Computed surface energy and ionisation energy of films with (100) faces

For 12 films with (100) faces, the following table gives the surface energy and ionisation energy. These values come from calculations with PBE, carried out in GPAW 26.7.0.

| crystal | crystal structure | film | surface energy (J/m²) | ionisation energy (eV) |
|---|---|---|---|---|
| Sc5AlN6(100) | C2/m | 9.4 Å | 2.53 | 3.26 |
| ZrO2(100) | I4_1/amd | 10.1 Å | 0.93 | 6.48 |
| Sr2ZrSnO6(100) | I4/m | 5.8 Å | 0.92 | 5.39 |
| Sr2MgB2O6(100) | C2/m | 12.0 Å | 0.86 | 4.40 |
| MgNb2O6(100) | P-42_1m | 7.1 Å | 0.81 | 7.78 |
| GeSnO4(100) | Cmmm | 6.5 Å | 0.81 | 8.12 |
| MgZnO2(100) | C2/m | 6.4 Å | 0.74 | 5.19 |
| TiO2(100) | P4_2/mnm | 11.6 Å | 0.65 | 7.61 |
| K2PdAs2(100) | Cmcm | 13.2 Å | 0.29 | 2.56 |
| K2S3(100) | Cmc2_1 | 14.7 Å | 0.22 | 4.70 |
| KLi2PS4(100) | I-42m | 6.5 Å | 0.21 | 5.63 |
| CdSiO3(100) | C2/m | 20.2 Å | 0.09 | 6.97 |

Sc5AlN6(100) stands out with a surface energy of 2.53 J/m², the highest in the table, while the surface energy of CdSiO3(100), at 0.09 J/m², is the lowest. In this table, the surface energy and the ionisation energy show no clear relation to each other. If we separate out the 3 crystals that contain potassium, their mean surface energy is 0.24 J/m², while the others average 0.93 J/m².